## Calculated formation energy, density and volume per atom, crystals that contain tantalum

This data set holds 12 crystals that contain tantalum with their formation energy, density and volume per atom, all calculated with PBEsol using VASP.

| crystal | structure | formation energy (eV/atom) | density (g/cm³) | volume per atom (Å³) |
|---|---|---|---|---|
| TaNb2Cr3C6 | P-6 | 0.099 | 7.77 | 10.6 |
| Ti2TaNb2N5 | C2/m | -1.508 | 8.80 | 10.0 |
| TiTaSi | Pnma | -0.629 | 8.94 | 15.9 |
| Zr2TaC2N | I4/mmm | -1.071 | 9.35 | 11.9 |
| TaWSi3Ge | P4mm | -0.379 | 10.13 | 14.3 |
| Ti2Ta2NbNi5 | P4/mmm | -0.243 | 10.42 | 13.4 |
| TaVC | P-3m1 | -0.535 | 11.06 | 12.2 |
| Ta4NbV3C4 | Pm | -0.562 | 11.21 | 12.6 |
| TaNbC | P31m | -0.593 | 11.58 | 13.7 |
| Ta2CN | P3m1 | -0.404 | 12.10 | 13.3 |
| ZrTa4W3C8 | R3m | -0.377 | 13.94 | 10.9 |
| Hf2TaCN2 | Pm | -1.501 | 14.22 | 11.3 |

- Knowing the density of a crystal here gave no clear indication of its volume per atom.
- The density of each crystal equals its mean atomic mass divided by its volume per atom. Masses were taken in u and volumes in Å³, and the factor 1.6605 converted the result to g/cm³.
- The density was about the same for Ti2TaNb2N5 (8.80 g/cm³) and TiTaSi (8.94 g/cm³), while the volume per atom was not: 10.0 Å³ for Ti2TaNb2N5, 15.9 Å³ for TiTaSi.
- The density was highest for Hf2TaCN2 and lowest for TaNb2Cr3C6, with values of 14.22 g/cm³ and 7.77 g/cm³.
- The 3 crystals that contain titanium averaged 9.39 g/cm³ in density, while all other crystals averaged 11.26 g/cm³.